Calculated values of the elastic constant C11, elastic constant C44, density and lattice parameter a follow for 8 crystals with the Heusler structure. The method is r2SCAN, and the program is VASP 6.6.1.

| crystal | C11 (GPa) | C44 (GPa) | density (g/cm³) | a (Å) |
|---|---|---|---|---|
| AlGaNi2 | 210.91 | 120 | 7.54 | 5.73 |
| MnCo2Ge | 306.68 | 140 | 8.86 | 5.69 |
| NbAlRu2 | 438.12 | 129 | 9.17 | 6.16 |
| FeNi2Sb | 184.56 | 73 | 9.18 | 5.98 |
| TaAlFe2 | 452.05 | 163 | 10.52 | 5.87 |
| AlFe2W | 250.35 | 144 | 10.86 | 5.82 |
| CdAg2Au | 98.92 | 55 | 12.07 | 6.61 |
| HfRu2Sn | 389.52 | 120 | 12.66 | 6.40 |

In the table, HfRu2Sn has the highest density, at 12.66 g/cm³, and AlGaNi2 has the lowest density, at 7.54 g/cm³. A larger lattice parameter a generally goes with a higher density. NbAlRu2 and AlFe2W run against this tendency. NbAlRu2 has the larger lattice parameter a, 6.16 Å against 5.82 Å, but its density, 9.17 g/cm³, is lower than the 10.86 g/cm³ of AlFe2W.